**Point defects in crystals that contain selenium, calculated defect formation energy and density of states near the Fermi level**

Calculated defect formation energy and density of states near the Fermi level of 8 point defects in crystals that contain selenium (PBEsol, VASP 6.6.1).

| crystal | crystal structure | defect | defect formation energy (eV) | DOS within 0.4 eV of the Fermi level (states/eV per atom) |
|---|---|---|---|---|
| Na6GeSe | P-6m2 | Na vacancy (11-fold site), cell of 23 atoms | 0.0 | 0.249 |
| PtSe2 | CdI2 type | Se vacancy, cell of 26 atoms | 1.6 | 0.335 |
| ZrHfSe4 | R-3m | Se vacancy (next to 1 Hf, 3 Se and 3 Zr), cell of 23 atoms | 0.6 | 0.356 |
| Ir3Te4Se4 | P-1 | Te-on-Ir antisite (site 1 of 3), cell of 33 atoms | 1.8 | 0.373 |
| Zr2SeC | R-3m | Se-on-C antisite, cell of 28 atoms | 1.1 | 0.418 |
| ZrTaTe2Se2 | P2/m | Zr vacancy, cell of 23 atoms | 3.9 | 0.442 |
| Ni4As3Se5 | R3 | As-on-Ni antisite (next to 3 As and 3 Se), cell of 24 atoms | 1.7 | 0.501 |
| KNi2Se2 | I4/mmm | Ni-on-Se antisite, cell of 25 atoms | 3.4 | 1.041 |

In most cases a crystal with a higher defect formation energy also has a higher density of states near the Fermi level. Compared with the Se vacancy in ZrHfSe4, the Se vacancy in PtSe2 has the higher defect formation energy (1.6 eV against 0.6 eV), yet its density of states near the Fermi level of 0.335 states/eV per atom is lower than the 0.356 states/eV per atom of the Se vacancy in ZrHfSe4.

Only neutral defects are considered, and atoms are exchanged with the pure elements.